All values in the table were calculated with PBE in GPAW 26.7.0 and give the density of states near the Fermi level and work function of 14 films with (11-20) faces that contain carbon. The calculations use structures previously relaxed with PBEsol.

\begin{tabular}{lrrrr}
\hline
crystal & crystal structure & film & DOS within 0.2 eV of the Fermi level (states/eV per atom) & work function (eV) \\
\hline
TiVCN(11-20) & R3m & 4.4 Å & 0.527 & 3.95 \\
TaNbC(11-20) & – & 9 Å, Ta at the surface & 0.588 & 3.52 \\
Si3Ge2C(11-20) & P3m1 & 7.3 Å & 0.225 & 4.57 \\
NbSiC2(11-20) & R3m & 8.0 Å & 0.282 & 3.96 \\
Si3Ge3C2(11-20) & P3m1 & 8.4 Å & 0.252 & 4.35 \\
NbGaC2(11-20) & P-3m1 & 5.3 Å & 0.247 & 4.54 \\
Si13Ge2C5(11-20) & – & 8 Å, Ge at the surface & 0.264 & 4.35 \\
WSiC2(11-20) & P3m1 & 4.6 Å & 0.417 & 4.43 \\
ScTaC2(11-20) & R-3m & 9.5 Å & 0.278 & 3.62 \\
TaNbCN(11-20) & R3m & 9.4 Å & 0.456 & 3.89 \\
TaWC(11-20) & P3m1 & 7.7 Å & 0.711 & 3.93 \\
Si2GeC(11-20) & R3m & 5.3 Å & 0.466 & 4.97 \\
Ti2C(11-20) & R-3m & 4.6 Å & 1.190 & 3.24 \\
Ti3Ta2NbC3(11-20) & – & 9 Å, Nb at the surface & 0.789 & 3.29 \\
\hline
\end{tabular}

Among these crystals, Ti2C(11-20) has the highest density of states near the Fermi level, at 1.190 states/eV per atom, and Si3Ge2C(11-20) the lowest density of states near the Fermi level, at 0.225 states/eV per atom. As a tendency, a smaller work function is found together with a higher density of states near the Fermi level.

Against this tendency, Si2GeC(11-20) has a higher density of states near the Fermi level than Si3Ge3C2(11-20) (0.466 states/eV per atom and 0.252 states/eV per atom) and still a larger work function (4.97 eV and 4.35 eV). Crystals that contain titanium (3 in the table) average 0.835 states/eV per atom in density of states near the Fermi level, the others 0.381 states/eV per atom.